### Results for bismuth-doped crystals: distance to the site's neighbours and maximum gap near the Fermi level

The table below lists the distance to the site's neighbours and maximum gap near the Fermi level of 17 bismuth-doped crystals, calculated with PBEsol in the unnamed plane-wave code.

| crystal | crystal structure | defect | mean distance to neighbours (Å) | max. gap near the Fermi level (eV) |
|---|---|---|---|---|
| YScSi2O7 | C2 | Bi-doped, cell of 33 atoms | 2.077 | 2.8 |
| Mg2SiO4 | P-3m1 | Bi-doped, cell of 42 atoms | 2.103 | 2.9 |
| SrTiO3 | I4/mcm | Bi-doped, cell of 40 atoms | 2.142 | 1.1 |
| PtN2 | Pa-3 | Bi-doped, cell of 24 atoms | 2.279 | 0.7 |
| MnNiF4 | Cmmm | Bi-doped, cell of 24 atoms | 2.284 | 0.6 |
| GeNi2O4 | spinel | Bi-doped, cell of 28 atoms | 2.298 | 0.5 |
| Zr3Ti2Pb5O15 | Cm | Bi-doped, cell of 25 atoms | 2.332 | 2.1 |
| MgHfIn2O6 | P-3m1 | Bi-doped, cell of 40 atoms | 2.412 | 0.7 |
| CaF2 | fluorite | Bi-doped, cell of 24 atoms | 2.492 | 5.5 |
| Rb2SnCl6 | Fm-3m | Bi-doped, cell of 36 atoms | 2.591 | 2.0 |
| CdGeP2 | I-42d | Bi-doped, cell of 40 atoms | 2.661 | 0.3 |
| InP | zinc blende | Bi-doped, cell of 32 atoms | 2.748 | 0.4 |
| GeSn2Se5S | – | Bi-doped, sheet, cell of 27 atoms | 2.830 | 0.6 |
| MoTe2 | – | Bi-doped, sheet, cell of 36 atoms | 2.862 | 1.0 |
| Cd3Hg3Te5S | Cm | Bi-doped, cell of 36 atoms | 2.964 | 0.2 |
| ZnCdHgTe3 | P3m1 | Bi-doped, −2.4% biaxial strain in the (0001) plane, cell of 24 atoms | 3.012 | 0.3 |
| Hf2TiSe4S2 | – | Bi-doped, sheet, cell of 27 atoms | 3.065 | 0.2 |

Crystals with a larger maximum gap near the Fermi level mostly had a smaller distance to the site's neighbours, though not in every case. The trend did not hold for Bi-doped CaF2 and Bi-doped SrTiO3: Bi-doped CaF2 had the larger maximum gap near the Fermi level (5.5 eV, against 1.1 eV for Bi-doped SrTiO3), but its distance to the site's neighbours, 2.492 Å, was larger than that of Bi-doped SrTiO3, 2.142 Å.